Calculated substitution energy, distance to the site's neighbours and change in volume per atom of aluminium-doped crystals

This section reports calculated substitution energy, distance to the site's neighbours and change in volume per atom for 12 aluminium-doped crystals. All values were obtained with PBEsol as implemented in VASP.

| crystal | crystal structure | defect | substitution energy (eV) | mean distance to neighbours (Å) | change in volume (%) |
|---|---|---|---|---|---|
| Mg2HfSiAs4 | I-4 | Al-doped, cell of 32 atoms | 0.3 | 2.455 | 0.7 |
| Mg4ZnCdO6 | P-3m1 | Al-doped, cell of 48 atoms | -2.1 | 1.987 | 0.4 |
| InCuSe2 | I-42d | Al-doped, cell of 32 atoms | -0.7 | 2.438 | -1.6 |
| Ta3BeGa | Cmmm | Al-doped, cell of 30 atoms | 0.4 | 2.660 | 0.2 |
| InNi6As | P4/mmm | Al-doped, cell of 32 atoms | -1.4 | 2.524 | -1.6 |
| Cr2CdO4 | spinel | Al-doped, cell of 28 atoms | -2.4 | 1.841 | -3.2 |
| Si2GeN4 | I-42d | Al-doped, cell of 28 atoms | 1.2 | 1.858 | 1.6 |
| TiPdSi2 | Pmn2_1 | Al-doped, cell of 32 atoms | -0.5 | 2.698 | 0.4 |
| InSb | zinc blende | Al-doped, cell of 32 atoms | 0.0 | 2.695 | -1.0 |
| HfNi2Si2 | I4/mmm | Al-doped, cell of 25 atoms | 1.1 | 2.401 | 1.4 |
| WSi2 | Immm | Al-doped, −0.5% biaxial strain in the (100) plane, cell of 27 atoms | 0.3 | 2.623 | 0.3 |
| Ge7Sn | P3m1 | Al-doped, cell of 32 atoms | -0.1 | 2.454 | -1.7 |

Crystals with a larger change in volume per atom tend to have a higher substitution energy as well, although the relation is not strict. Not every pair follows the trend, however. Al-doped Mg4ZnCdO6 has a larger change in volume per atom than Al-doped Ge7Sn, with 0.4 % compared with -1.7 %, but its substitution energy of -2.1 eV is lower than the -0.1 eV of Al-doped Ge7Sn. The 5 crystals that contain silicon have a mean change in volume per atom of 0.9 %, compared with -1.2 % for the remaining ones. Energies are reported for neutral defects, taking the pure elements as the reservoirs for exchanged atoms.